The following table contains calculated values: the maximum atomic spin moment and gap between filled and empty levels of 6 point defects in crystals that contain boron, obtained with PBEsol in ABINIT 10.8.3.

| crystal | crystal structure | defect | max. spin moment of an atom (μB) | gap between filled and empty levels (eV) |
|---|---|---|---|---|
| AlBP2 | P-4m2 | B interstitial, cell of 33 atoms | 0.153 | 0.00 |
| Al2BP3 | P3m1 | B vacancy, cell of 23 atoms | 0.114 | 0.00 |
| GaBAsP | R3m | P vacancy, −1.2% biaxial strain in the (0001) plane, cell of 27 atoms | 0.223 | 0.00 |
| BSbO4 | I-4 | Li interstitial, cell of 25 atoms | 0.163 | 0.00 |
| LiBO2 | P2_1/c | B vacancy, cell of 31 atoms | 1.018 | 0.04 |
| BaB2S4 | Cc | B-on-S antisite (site 1 of 4), cell of 28 atoms | 0.316 | 0.37 |

As the maximum atomic spin moment increases, the gap between filled and empty levels mostly increases too. An exception is the B vacancy in LiBO2. Its maximum atomic spin moment of 1.018 μB exceeds the 0.316 μB of the B-on-S antisite in BaB2S4, but its gap between filled and empty levels, 0.04 eV, is smaller than that of the B-on-S antisite in BaB2S4, 0.37 eV. The B vacancy in LiBO2 shows the largest maximum atomic spin moment in the table (1.018 μB), while the smallest belongs to the B vacancy in Al2BP3 (0.114 μB).